# Mean nearest-neighbour distance, density and formation energy for a set of crystals that contain antimony

Given: the mean nearest-neighbour distance, density and formation energy of 10 crystals that contain antimony, as calculated with PBE+D3(BJ) in GPAW.

| crystal | structure | mean nearest-neighbour distance (Å) | density (g/cm³) | formation energy (eV/atom) |
|---|---|---|---|---|
| BiSbTe3 | P2/m | 3.0414 | 7.21 | -0.17 |
| SnPbSb2 | R3m | 2.8545 | 5.95 | 0.18 |
| NbSbS4 | P-6m2 | 2.5592 | 4.72 | -0.56 |
| Sb2Se2O | P4/nmm | 2.5089 | 6.38 | -0.56 |
| Sb6TeSe5 | P3m1 | 2.8787 | 6.35 | -0.20 |
| LaSb | rock salt | 3.2306 | 6.42 | -1.26 |
| B5SbN6 | R32 | 1.5270 | 3.48 | -0.44 |
| NiSbTe4 | P2/m | 2.6903 | 7.43 | -0.12 |
| FeSbS4 | Cm | 2.4534 | 4.44 | -0.27 |
| BiSbTe3 | R3m | 3.0579 | 7.33 | -0.17 |

At 3.2306 Å, the mean nearest-neighbour distance of LaSb is the largest. At 1.5270 Å, that of B5SbN6 is the smallest. As a tendency, the mean nearest-neighbour distance is larger where the density is higher. Compare NiSbTe4 and LaSb: NiSbTe4 has the higher density (7.43 g/cm³, 6.42 g/cm³), but the smaller mean nearest-neighbour distance (2.6903 Å, 3.2306 Å). The tendency fails for Sb2Se2O and SnPbSb2 too. With 6.38 g/cm³ against 5.95 g/cm³, the density of Sb2Se2O is higher, yet its mean nearest-neighbour distance, 2.5089 Å, is smaller than the 2.8545 Å found for SnPbSb2. Compare Sb2Se2O (density 6.38 g/cm³, mean nearest-neighbour distance 2.5089 Å) with LaSb (density 6.42 g/cm³, mean nearest-neighbour distance 3.2306 Å): close in density, clearly apart in mean nearest-neighbour distance.